For 10 crystals of space group I-4m2 we now have effective electron mass and volume per atom, calculated at the r2SCAN+D3(BJ) level in VASP. They are all in the table.

```json
[
  {"crystal": "Ge2CO2", "electron mass (mₑ)": 0.295, "volume per atom (Å³)": 11.7},
  {"crystal": "Al4GaAs3N2", "electron mass (mₑ)": 0.229, "volume per atom (Å³)": 17.0},
  {"crystal": "AlGa4As4N", "electron mass (mₑ)": 0.079, "volume per atom (Å³)": 19.8},
  {"crystal": "AlGa4As4P", "electron mass (mₑ)": 0.103, "volume per atom (Å³)": 22.0},
  {"crystal": "Al3Ga2As5", "electron mass (mₑ)": 0.161, "volume per atom (Å³)": 22.5},
  {"crystal": "AlGa4SbAs4", "electron mass (mₑ)": 0.065, "volume per atom (Å³)": 23.6},
  {"crystal": "Al8Sb4AsP3", "electron mass (mₑ)": 0.238, "volume per atom (Å³)": 24.7},
  {"crystal": "GaIn2As2P", "electron mass (mₑ)": 0.044, "volume per atom (Å³)": 25.2},
  {"crystal": "RbMg2AsSe", "electron mass (mₑ)": 0.181, "volume per atom (Å³)": 31.4},
  {"crystal": "RbCa2AsSe", "electron mass (mₑ)": 0.298, "volume per atom (Å³)": 40.1}
]
```

Sorting by effective electron mass leaves the volume per atom column without any clear trend. A close match in effective electron mass doesn't mean a close volume per atom. Compare Ge2CO2 (0.295 mₑ, 11.7 Å³) with RbCa2AsSe (0.298 mₑ, 40.1 Å³).

The 6 crystals that contain gallium have a mean effective electron mass of 0.114 mₑ. For the others the mean is 0.253 mₑ. The effective electron mass of RbCa2AsSe is largest in the table at 0.298 mₑ, while that of GaIn2As2P is smallest at 0.044 mₑ.